Here we compare 6 crystals that contain bromine in terms of their formation energy, volume per atom, maximum atomic spin moment and density. The values were computed with PBE+D3(BJ), using GPAW.

| crystal | formation energy (eV/atom) | volume per atom (Å³) | max. spin moment of an atom (μB) | density (g/cm³) |
|---|---|---|---|---|
| VPBr (P6_3mc) | -0.4275 | 18.15 | 0.3 | 4.935 |
| NiBrCl (R3m) | -0.6529 | 21.34 | 1.4 | 4.515 |
| Ti2Br3Cl3 (Pm) | -1.5918 | 25.44 | 0.1 | 3.605 |
| TiIrBr6 (C2) | -0.9373 | 26.41 | 0.7 | 5.654 |
| TiIrBr6 (C2/c) | -0.9603 | 26.46 | 0.7 | 5.644 |
| TiBr3 (R-3) | -1.4456 | 26.49 | 0.8 | 4.507 |

There is a general tendency for the volume per atom to be smaller where the formation energy is higher. A counterexample is provided by TiIrBr6 (C2/c) and Ti2Br3Cl3. With a formation energy of -0.9603 eV/atom, TiIrBr6 (C2/c) lies above Ti2Br3Cl3 at -1.5918 eV/atom, but its volume per atom, at 26.46 Å³, is larger than the 25.44 Å³ found for Ti2Br3Cl3. The volume per atom spans a range from 18.15 Å³ for VPBr to 26.49 Å³ for TiBr3.